Mercury-doped crystals and their gap between filled and empty levels and distance to the site's neighbours

The table below covers 7 mercury-doped crystals. The gap between filled and empty levels and distance to the site's neighbours in it were calculated with r2SCAN, using the unnamed plane-wave code.

| crystal | crystal structure | defect | gap between filled and empty levels (eV) | mean distance to neighbours (Å) |
|---|---|---|---|---|
| ZnF2 | rutile | Hg-doped, cell of 48 atoms | 3.656 | 2.261 |
| MgS | P6_3mc | Hg-doped, cell of 48 atoms | 3.295 | 2.561 |
| ZnCdSi2As4 | I-4 | Hg-doped, cell of 64 atoms | 1.183 | 2.631 |
| MgCu2GeTe4 | I-42m | Hg-doped, cell of 40 atoms | 0.000 | 2.831 |
| AlGa2InAs4 | R3m | Hg-doped, cell of 48 atoms | 0.000 | 2.618 |
| CdP2 | Pna2_1 | Hg-doped, cell of 24 atoms | 1.593 | 2.588 |
| InS | Pnnm | Hg-doped, cell of 32 atoms | 0.000 | 2.690 |

If you sort by distance to the site's neighbours, the gap between filled and empty levels mostly goes down, so a larger distance to the site's neighbours tends to come with a smaller gap between filled and empty levels. Against the trend, Hg-doped ZnCdSi2As4 has a larger distance to the site's neighbours than Hg-doped AlGa2InAs4, 2.631 Å against 2.618 Å, and a gap between filled and empty levels that is larger, 1.183 eV against 0.000 eV.